Below are 17 point defects in crystals that contain niobium. The columns give their density of states near the Fermi level, maximum shift of a host atom and defect formation energy. These values come from PBEsol calculations in VASP.

| crystal | crystal structure | defect | DOS within 0.4 eV of the Fermi level (states/eV per atom) | max. shift of a host atom (Å) | defect formation energy (eV) |
|---|---|---|---|---|---|
| Ta2NbN3 | P-6 | Nb vacancy, cell of 35 atoms | 0.198 | 0.09 | 4.352 |
| HfTaNbC3 | P3m1 | C vacancy (next to 3 Hf and 3 Ta), cell of 23 atoms | 0.314 | 0.07 | 1.180 |
| NbAl6W | Cmmm | Al-on-Nb antisite, cell of 32 atoms | 0.362 | 0.06 | 2.423 |
| TiNbPb2O6 | P4/mmm | H interstitial, cell of 31 atoms | 0.195 | 0.55 | 1.137 |
| TaNbIn2N4 | P-6m2 | In vacancy, cell of 31 atoms | 0.303 | 0.12 | −1.148 |
| NbO | Pm-3m | Nb vacancy, cell of 23 atoms | 0.369 | 0.07 | −2.314 |
| HfNbCN | P-6m2 | N vacancy, cell of 31 atoms | 0.262 | 0.07 | 3.143 |
| Ta3Nb2CN4 | P3m1 | N-on-C antisite, cell of 40 atoms | 0.274 | 0.01 | −2.201 |
| ZrNb2 | cubic Laves | Nb vacancy, cell of 23 atoms | 1.278 | 0.41 | 1.490 |
| TaNb2CN2 | Immm | Nb vacancy, cell of 29 atoms | 0.364 | 0.12 | 1.442 |
| NbWMoSi6 | Fmm2 | Si vacancy (next to 1 Mo, 1 Nb, 5 Si and 3 W), cell of 26 atoms | 0.387 | 0.13 | 3.291 |
| TiNbMoSi6 | P2 | Ti-on-Nb antisite, cell of 36 atoms | 0.325 | 0.03 | −0.143 |
| TiNbCN | R3m | N vacancy, cell of 27 atoms | 0.367 | 0.09 | 2.125 |
| TaNb2N3 | P-6m2 | O interstitial, +1.5% biaxial strain in the (0001) plane, cell of 25 atoms | 0.073 | 0.12 | 0.098 |
| Nb3Te4 | P6_3/m | Te-on-Nb antisite, cell of 28 atoms | 0.404 | 0.39 | 3.104 |
| Zr2Nb3CN4 | Cm | Nb-on-Zr antisite (next to 6 N), cell of 30 atoms | 0.349 | 0.11 | 1.589 |
| TiNb2MoN4 | P-3m1 | Nb-on-Mo antisite, cell of 32 atoms | 0.390 | 0.02 | −1.337 |

The highest density of states near the Fermi level belongs to the Nb vacancy in ZrNb2, with 1.278 states/eV per atom. The lowest belongs to the O interstitial in TaNb2N3, with 0.073 states/eV per atom. In this table, the density of states near the Fermi level and the maximum shift of a host atom show no clear relation. Compare the Nb vacancy in Ta2NbN3 with the H interstitial in TiNbPb2O6. Their densities of states near the Fermi level are close, 0.198 states/eV per atom and 0.195 states/eV per atom. Their maximum shifts of a host atom are not, 0.09 Å and 0.55 Å. Each defect is neutral. Its energy assumes that atoms come from or go to the pure elements.